# Maximum gap near the Fermi level and maximum shift of a host atom in point defects in crystals that contain tin

The table lists the maximum gap near the Fermi level and maximum shift of a host atom of 7 point defects in crystals that contain tin, calculated with LDA in GPAW.

```
crystal	crystal structure	defect	max. gap near the Fermi level (eV)	max. shift of a host atom (Å)
SiGeSn2O8	Immm	O vacancy (next to 1 Ge, 1 Si and 1 Sn), cell of 23 atoms	1.7	0.7
NaSnP	P6_3mc	Sn interstitial, cell of 25 atoms	0.2	1.4
Si5SnC6	P3m1	H interstitial, cell of 49 atoms	0.7	0.3
ScSnSbTe4	–	Sn-on-Sb antisite, sheet, cell of 28 atoms	0.5	0.0
Ge2SnTe2Se	P3m1	Sn vacancy, cell of 23 atoms	0.3	0.2
Si4Ge5Sn	Cm	Sn-on-Ge antisite (site 4 of 5), cell of 30 atoms	0.3	0.1
Si2Ge3SnN8	Pm	Si interstitial, cell of 29 atoms	0.4	0.9
```

No clear relation between maximum shift of a host atom and maximum gap near the Fermi level is apparent in this table. For the 4 crystals that contain silicon, the maximum gap near the Fermi level averages 0.8 eV. The other crystals average 0.3 eV. The maximum gap near the Fermi level ranges from 0.2 eV for the Sn interstitial in NaSnP to 1.7 eV for the O vacancy in SiGeSn2O8.